Tabulated maximum atomic spin moments of crystals of space group P3m1

The table below lists the maximum atomic spin moments of 12 crystals of space group P3m1, calculated with LDA in FLEUR. The structures were taken from an earlier relaxation with rev-vdW-DF2. The mean atomic mass in the table is not a calculated result but follows directly from the chemical formula.

| crystal | max. spin moment of an atom (μB) | mean atomic mass (u) |
|---|---|---|
| Re2SeS3 | 0.00 | 91.3 |
| Re4TeSe5S2 | 0.00 | 111.0 |
| VCrSe2S2 | 0.00 | 54.2 |
| NbReMo2S8 | 0.00 | 60.6 |
| VWSe2S2 | 0.37 | 76.1 |
| VMoTe2Se2 | 0.56 | 93.3 |
| PdReSe2S2 | 0.57 | 85.8 |
| Ti2VSe4S2 | 0.69 | 58.5 |
| VWMo2Te8 | 0.70 | 120.6 |
| VGe2SbTe5 | 2.04 | 106.2 |
| CrAsCl | 2.68 | 54.1 |
| CrSbCl | 3.19 | 69.7 |

- The maximum atomic spin moment of VCrSe2S2 is 0.00 μB and that of CrAsCl is 2.68 μB, a clear difference, even though their mean atomic mass is nearly equal at 54.2 u and 54.1 u.
- Here the maximum atomic spin moment varies without clear regard to the mean atomic mass.
- A mean maximum atomic spin moment of 0.23 μB is found for the 7 crystals that contain sulfur, compared with 1.83 μB for the rest.